For 7 films with (10-10) faces, we calculate the band gap, electron affinity and ionisation energy with PW91, running the calculations in SIESTA, and collect the results in the table below. Before these calculations, PBE relaxes the crystal structures.

| crystal | crystal structure | film | band gap (eV) | electron affinity (eV) | ionisation energy (eV) |
|---|---|---|---|---|---|
| TiTl2As2S6(10-10) | P-3 | 11.4 Å | 1.0 | 3.911 | 4.878 |
| Li3Al2GaO6(10-10) | P31m | 4.6 Å | 2.2 | 3.867 | 6.082 |
| AlGa5N6(10-10) | P31m | 14.4 Å | 2.0 | 3.853 | 5.857 |
| CdTe(10-10) | wurtzite | 8.1 Å | 1.5 | 3.818 | 5.318 |
| Hf3As2S3(10-10) | P-62m | 6.2 Å | 0.2 | 3.247 | 3.399 |
| Sc2GaN3(10-10) | P-3m1 | 10.9 Å | 1.0 | 3.044 | 4.082 |
| Si(10-10) | R-3 | 3.4 Å, H-capped | 2.7 | 2.795 | 5.487 |

Crystals with a higher ionisation energy mostly have a larger band gap as well. Compare Li3Al2GaO6(10-10) with Si(10-10). The ionisation energy is higher for Li3Al2GaO6(10-10), 6.082 eV against 5.487 eV, and still the band gap of Li3Al2GaO6(10-10) is smaller: 2.2 eV against 2.7 eV. Between Hf3As2S3(10-10), at 0.2 eV, and Si(10-10), at 2.7 eV, lie the band gaps of all the other crystals.